Calculated substitution energy and change in volume per atom of point defects in crystals that contain molybdenum

The table below gives the substitution energy and change in volume per atom of 13 point defects in crystals that contain molybdenum, as calculated with PBE in VASP 6.6.1.

```
crystal     crystal structure                      defect  substitution energy (eV)  change in volume (%)
TiNb2MoN4               P-6m2  Bi-doped, cell of 32 atoms                     6.342                  3.94
TaWMoN3                  P3m1  Cl-doped, cell of 24 atoms                     3.781                  5.41
W3MoSi8                  Pmmm  In-doped, cell of 24 atoms                     2.496                  2.87
MoN                  P6_3/mmc  Ru-doped, cell of 32 atoms                     2.474                  0.41
Hf2TiMoSi4                 Pm  Sn-doped, cell of 32 atoms                     2.182                  2.37
HfMoC                    P3m1  Mn-doped, cell of 27 atoms                     1.477                 −2.08
TaPt4MoSi6                 Pm  As-doped, cell of 24 atoms                     0.900                  1.02
Zr4MoC5                  R-3m  Ta-doped, cell of 30 atoms                     0.448                 −0.81
Mo3Si                   Pm-3n  Al-doped, cell of 32 atoms                     0.218                  0.46
ScTaMo4                 F-43m  Ti-doped, cell of 24 atoms                     0.152                  0.02
MoSn3S8                  R-3m  Al-doped, cell of 24 atoms                    −1.261                 −2.50
MoSiC2                 P6_3mc   N-doped, cell of 32 atoms                    −1.495                 −0.55
Cr2WMoN4                 P3m1  Ti-doped, cell of 32 atoms                    −2.470                 −0.33
```

Where the change in volume per atom is larger, the substitution energy is mostly higher too. Against this tendency, Ti-doped ScTaMo4 has a larger change in volume per atom than Mn-doped HfMoC (0.02 % against −2.08 %) and still a lower substitution energy (0.152 eV against 1.477 eV). The highest substitution energy in the table is found for Bi-doped TiNb2MoN4 (6.342 eV), and the lowest for Ti-doped Cr2WMoN4 (−2.470 eV).

Neutral defects were assumed throughout, with energies referred to exchange of atoms with the pure elements.